Below, 9 crystals of the CsCl type are listed together with their lattice parameter a, elastic constant C44 and longitudinal speed of sound, which were obtained from PET-MAD-S 1.6 calculations in UPET 0.3.1.

\begin{tabular}{lrrr}
\hline
crystal & a (Å) & C44 (GPa) & longitudinal speed of sound (km/s) \\
\hline
CsBr & 4.3244 & 8.6 & 2.47 \\
LaZn & 3.7433 & 21.7 & 3.12 \\
LaCd & 3.9188 & 23.4 & 2.98 \\
LiHg & 3.2968 & 23.7 & 2.35 \\
LaHg & 3.9001 & 24.1 & 2.72 \\
CaCd & 3.8112 & 30.7 & 3.67 \\
YZn & 3.5682 & 38.5 & 4.38 \\
MgAg & 3.3002 & 52.8 & 4.12 \\
HfRu & 3.2389 & 65.7 & 4.42 \\
\hline
\end{tabular}

Crystals with a higher elastic constant C44 tend to have a higher longitudinal speed of sound as well. An exception is found in LiHg and LaZn: the elastic constant C44 of LiHg is higher (23.7 GPa against 21.7 GPa), yet its longitudinal speed of sound is lower (2.35 km/s against 3.12 km/s).